### Bulk modulus and Fermi velocity in crystals with the rock-salt structure

The table lists the calculated bulk modulus and Fermi velocity of 10 crystals with the rock-salt structure, obtained with AM05 in VASP.

```
crystal,bulk modulus (GPa),mean Fermi velocity (×10⁵ m/s)
GaSb,64.86,11.759
HfN,293.48,11.085
ZrN,269.65,10.320
GaP,100.35,8.344
TiN,303.21,7.308
LaS,87.80,7.252
LaO,137.08,7.161
ZrC,236.49,5.610
TiP,148.54,5.275
TiAs,127.76,4.498
```

Of the crystals listed, TiN has the highest bulk modulus (303.21 GPa) and GaSb the lowest bulk modulus (64.86 GPa). The table shows no clear relation between bulk modulus and Fermi velocity. The 3 crystals that contain nitrogen have a mean bulk modulus of 288.78 GPa, the others one of 128.98 GPa. The series TiN 303.21 GPa, TiP 148.54 GPa, TiAs 127.76 GPa, differing by one element down a group, shows a bulk modulus falling at every step.